# Calculated values: density, minimum optical phonon frequency and lattice parameter c of crystals of space group Pnnm

Each of the 8 crystals of space group Pnnm below is given with its density, minimum optical phonon frequency and lattice parameter c. These were calculated with PBE in the unnamed plane-wave code.

| crystal | density (g/cm³) | min. optical phonon at Γ (cm⁻¹) | c (Å) |
|---|---|---|---|
| OsP2 | 9.3 | 152 | 2.95 |
| RuSb2 | 8.7 | 86 | 3.23 |
| RuAs2 | 8.1 | 126 | 3.01 |
| FeTe2 | 8.1 | 111 | 3.89 |
| La4N2O3 | 6.6 | 12 | 3.70 |
| La4Te3N2 | 5.9 | 29 | 4.22 |
| La4Se3N2 | 5.8 | 34 | 4.13 |
| SiGe2 | 5.1 | 56 | 2.95 |

Where the density is higher, the minimum optical phonon frequency is mostly higher as well. This does not hold for La4N2O3 and SiGe2. La4N2O3 has the higher density of the two, 6.6 g/cm³ against 5.1 g/cm³. Its minimum optical phonon frequency of 12 cm⁻¹ is lower than the 56 cm⁻¹ of SiGe2. Of these crystals, 3 contain lanthanum. Their mean minimum optical phonon frequency is 25 cm⁻¹, against 106 cm⁻¹ for the others.

Measured volumes are usually slightly smaller than those from PBE. Measured densities are correspondingly slightly higher.